The table below lists the gap between filled and empty levels, outward shift of the neighbours and maximum shift of a host atom of 6 point defects in crystals that contain gallium, all calculated with PBE+D3(BJ) in GPAW.

| crystal | crystal structure | defect | gap between filled and empty levels (eV) | mean outward shift of neighbours (Å) | max. shift of a host atom (Å) |
|---|---|---|---|---|---|
| Ga8Se7S | P3m1 | Ga vacancy (site 5 of 8), cell of 47 atoms | 0.00 | −0.63 | 1.193 |
| Ga7InSe8 | P3m1 | Ga vacancy (site 4 of 7), cell of 47 atoms | 0.00 | −0.62 | 1.196 |
| Ga4In4Se5S3 | Pm | Se-on-S antisite (next to 1 Ga and 2 In), cell of 32 atoms | 0.64 | 0.03 | 0.043 |
| Ga3InSe3S | P3m1 | Se-on-S antisite, cell of 32 atoms | 0.73 | 0.04 | 0.041 |
| Ga3InSe2S2 | P3m1 | S-on-Se antisite (next to 3 In), cell of 32 atoms | 0.86 | −0.02 | 0.019 |
| Ga4SeS3 | P3m1 | Se-on-S antisite (site 1 of 3), cell of 32 atoms | 1.33 | 0.03 | 0.032 |

Crystals with a larger maximum shift of a host atom mostly have a smaller gap between filled and empty levels, though not in every case. Compare the Se-on-S antisite in Ga4SeS3 and the S-on-Se antisite in Ga3InSe2S2: the Se-on-S antisite in Ga4SeS3 has a maximum shift of a host atom of 0.032 Å and the S-on-Se antisite in Ga3InSe2S2 one of 0.019 Å, so the Se-on-S antisite in Ga4SeS3 has the larger maximum shift of a host atom. Its gap between filled and empty levels is larger, though: 1.33 eV for the Se-on-S antisite in Ga4SeS3, 0.86 eV for the S-on-Se antisite in Ga3InSe2S2.